For 8 films that contain zirconium, the table gives the mean nearest-neighbour distance and surface energy. The calculations used SevenNet-0+D3(BJ) as implemented in SevenNet.

| crystal | crystal structure | film | mean nearest-neighbour distance (Å) | surface energy (J/m²) |
|---|---|---|---|---|
| ZrTiO4(110) | C2/m | 7.3 Å | 1.9114 | 0.798 |
| ZrNF(110) | half-Heusler | 7.3 Å | 2.0801 | 0.817 |
| Sr2ZrTiO6(100) | I4/m | 11.2 Å | 2.0619 | 1.281 |
| ZrO2(001) | I4_1/amd | 13.5 Å | 2.0917 | 1.319 |
| ZrHfO4(010) | P2_1/m | 7.1 Å | 2.0389 | 1.363 |
| ZrGeO4(010) | Cmmm | 10.1 Å | 1.9498 | 1.383 |
| ZrSO(001) | P2_13 | 11.3 Å | 2.2074 | 1.664 |
| MgZr2O5(001) | Cmcm | 15.6 Å | 2.0073 | 1.673 |

No clear relation between the surface energy and the mean nearest-neighbour distance is apparent in these data. At 2.2074 Å, the mean nearest-neighbour distance of ZrSO(001) is the largest in the set. The mean nearest-neighbour distance of ZrTiO4(110) is the smallest, at 1.9114 Å.